**Calculated band gaps for crystals of space group Cm that contain oxygen**

Below are the band gaps of 7 crystals of space group Cm that contain oxygen. They were calculated with VASP, using optB86b-vdW. Before these calculations, the structures had been relaxed with r2SCAN. Mean atomic masses were taken from the formulas and did not come from the calculations.

```
crystal     mean atomic mass (u)  band gap (eV)
Ti2SnPb3O9                 65.34            2.3
Ga2SiGeO7                  32.01            2.9
ScIn3O6                    48.54            1.9
ScGa3O6                    35.01            2.8
Sc2SiGeO7                  27.51            4.5
BaSrTi2O6                  41.67            2.1
ScAl3O6                    22.19            4.3
```

The calculated band gap was largest for Sc2SiGeO7 (4.5 eV) and smallest for ScIn3O6 (1.9 eV). Crystals with a larger band gap mostly had a lower mean atomic mass.

Against this tendency, the mean atomic mass of Ti2SnPb3O9 (65.34 u) was higher than that of ScIn3O6 (48.54 u), even though its band gap was larger (2.3 eV against 1.9 eV). For ScAl3O6 4.3 eV, ScGa3O6 2.8 eV, ScIn3O6 1.9 eV, in which one element moved down its group, the band gap went down at every step.